Calculated electron affinity, ionisation energy and minimum direct gap for films that contain iodine

The table lists the electron affinity, ionisation energy and minimum direct gap of 9 films that contain iodine, calculated with PBEsol in VASP. Before the calculations, each structure was relaxed using PBE.

```
crystal         crystal structure                     film  electron affinity (eV)  ionisation energy (eV)  minimum direct gap (eV)
Li5I3Cl2(110)                   –  11 Å, Cl at the surface                    1.81                    4.77                      3.0
Li5I3Br2(110)                   –  11 Å, Br at the surface                    2.04                    5.31                      3.3
Tl3ICl2(11-20)              P-6m2                    9.2 Å                    2.84                    5.36                      2.5
Na3ICl2(11-20)              P-3m1                    8.5 Å                    2.30                    5.67                      3.4
Cs2SnI6(111)                Fm-3m                   13.9 Å                    5.30                    5.74                      0.4
RbKIBr(110)                P4/mmm                   14.1 Å                    1.88                    5.80                      3.9
LiI(110)                        –   11 Å, I at the surface                    2.23                    5.80                      3.6
RbNaICl(110)                 P4mm                    6.5 Å                    1.87                    5.94                      4.1
Na5I2Cl3(100)                C2/m                   18.4 Å                    3.13                    6.58                      3.5
```

The ionisation energy and the minimum direct gap tend to rise together: a higher ionisation energy usually comes with a larger minimum direct gap. The tendency does not hold for Cs2SnI6(111) and Li5I3Br2(110). Although Cs2SnI6(111) has a higher ionisation energy (5.74 eV against 5.31 eV), its minimum direct gap of 0.4 eV is smaller than the 3.3 eV of Li5I3Br2(110). Cs2SnI6(111) and RbKIBr(110) share almost the same ionisation energy (5.74 eV and 5.80 eV). The minimum direct gap still differs clearly, 0.4 eV for Cs2SnI6(111) against 3.9 eV for RbKIBr(110).